The table below lists the density of states near the Fermi level and Fermi velocity of 8 crystals that contain zirconium, which I calculated with PBE in VASP. I did not relax the structures in this step. They had been relaxed with PBEsol beforehand. Unlike the calculated columns, the mean atomic mass needs nothing beyond the formula.

| crystal | structure | DOS within 0.2 eV of the Fermi level (states/eV per atom) | mean Fermi velocity (×10⁵ m/s) | mean atomic mass (u) |
|---|---|---|---|---|
| ZrCu | CsCl type | 1.36 | 3.0 | 77 |
| ZrVN2 | P4/mmm | 0.72 | 4.0 | 43 |
| ZrTiSiGe | Pmm2 | 0.52 | 3.7 | 60 |
| ZrVC2 | P4/mmm | 0.47 | 4.0 | 42 |
| ZrHfSi2 | Pmmm | 0.44 | 4.4 | 81 |
| ZrTiN2 | P4/mmm | 0.41 | 7.4 | 42 |
| Zr2CO | P4/mmm | 0.36 | 7.5 | 53 |
| ZrN | rock salt | 0.33 | 10.3 | 53 |

Crystals with a higher density of states near the Fermi level tend to have a lower Fermi velocity, though not in every case. I find that ZrVN2 and ZrTiSiGe break the tendency. ZrVN2 has the higher density of states near the Fermi level (0.72 states/eV per atom to 0.52 states/eV per atom), while its Fermi velocity, 4.0 ×10⁵ m/s, is higher than that of ZrTiSiGe, 3.7 ×10⁵ m/s. Taking only the 3 crystals that contain nitrogen, I get a mean Fermi velocity of 7.2 ×10⁵ m/s, compared with 4.5 ×10⁵ m/s for all other entries.